The table lists lattice parameter a and density for 13 crystals with the fluorite structure, calculated with LDA in VASP 6.6.1. Mean atomic mass follows directly from composition and needs no calculation.

```
crystal,mean atomic mass (u),a (Å),density (g/cm³)
GeSn2,103.35,6.810,6.57
TiTe2,101.02,6.709,6.67
BaF2,58.44,6.085,5.17
SmBr2,103.39,7.094,5.77
ZrH2,31.08,4.739,5.82
LuH2,59.00,4.921,9.87
SnO2,50.24,5.044,7.80
SiTe2,94.43,6.799,5.99
NbH2,31.64,4.497,6.95
ZnRe2,145.93,5.691,15.78
CrO2,28.00,4.608,5.71
MgH2,8.77,4.656,1.73
CaF2,26.02,5.333,3.42
```

Lattice parameter a is largest for SmBr2, at 7.094 Å, and smallest for NbH2, at 4.497 Å. The table shows a tendency for lattice parameter a to follow mean atomic mass. Crystals with a higher mean atomic mass mostly have a larger lattice parameter a. The tendency does not hold for NbH2 and CaF2. Despite a higher mean atomic mass (31.64 u against 26.02 u), NbH2 has a smaller lattice parameter a, 4.497 Å against 5.333 Å. A further case runs against the trend. SiTe2 has a mean atomic mass of 94.43 u and a lattice parameter a of 6.799 Å, while ZnRe2 has 145.93 u and 5.691 Å, so ZnRe2 has the higher mean atomic mass of the two, yet its lattice parameter a is smaller. The 4 crystals that contain hydrogen have a mean lattice parameter a of 4.703 Å. The others average 6.019 Å.